I ran HSE06 calculations in Quantum ESPRESSO for 11 crystals with the rock-salt structure, and the table gives their band gaps. The geometries come from a prior relaxation carried out with r2SCAN. Mean atomic masses are taken from the formulas and are not calculated results.

<table>
<tr><th>crystal</th><th>mean atomic mass (u)</th><th>band gap (eV)</th></tr>
<tr><td>LiF</td><td>12.97</td><td>11.614</td></tr>
<tr><td>MgO</td><td>20.15</td><td>6.585</td></tr>
<tr><td>AlN</td><td>20.49</td><td>6.236</td></tr>
<tr><td>NaF</td><td>20.99</td><td>8.663</td></tr>
<tr><td>CaO</td><td>28.04</td><td>5.258</td></tr>
<tr><td>NaCl</td><td>29.22</td><td>6.567</td></tr>
<tr><td>SrO</td><td>51.81</td><td>4.723</td></tr>
<tr><td>SrS</td><td>59.84</td><td>3.472</td></tr>
<tr><td>AgCl</td><td>71.66</td><td>2.404</td></tr>
<tr><td>CsCl</td><td>84.18</td><td>6.100</td></tr>
<tr><td>BaS</td><td>84.70</td><td>3.093</td></tr>
</table>

In this set, LiF has the largest band gap and AgCl the smallest band gap, with values of 11.614 eV and 2.404 eV. Crystals with a larger band gap mostly have a lower mean atomic mass.

The tendency does not hold for CsCl and SrO. With 6.100 eV against 4.723 eV, CsCl has the larger band gap, but its mean atomic mass, 84.18 u, is higher than that of SrO, 51.81 u. Along MgO 6.585 eV, CaO 5.258 eV, SrO 4.723 eV, where one element moves down its group, the band gap falls step by step.